The minimum direct gap, mean nearest-neighbour distance and density of crystals of space group P3m1

The table covers 8 crystals of space group P3m1. Its columns give the minimum direct gap, mean nearest-neighbour distance and density. Every value comes from a calculation with LDA in VASP 6.6.1.

| crystal | minimum direct gap (eV) | mean nearest-neighbour distance (Å) | density (g/cm³) |
|---|---|---|---|
| MgZn3Cd2O6 | 0.19 | 1.9747 | 5.87 |
| HfZnN2 | 2.79 | 2.0001 | 9.77 |
| SrGaGeH | 0.44 | 2.0915 | 5.33 |
| SrAlSiH | 1.34 | 2.1041 | 3.34 |
| YGaBiN3 | 0.49 | 2.2960 | 8.67 |
| Si2Ge | 1.01 | 2.3585 | 3.48 |
| W3MoSeS7 | 1.15 | 2.4006 | 7.54 |
| HfSnSe2S2 | 1.10 | 2.5842 | 6.32 |

The table shows no clear relation between the minimum direct gap and the mean nearest-neighbour distance. The mean nearest-neighbour distance is largest for HfSnSe2S2 and smallest for MgZn3Cd2O6. The values are 2.5842 Å and 1.9747 Å.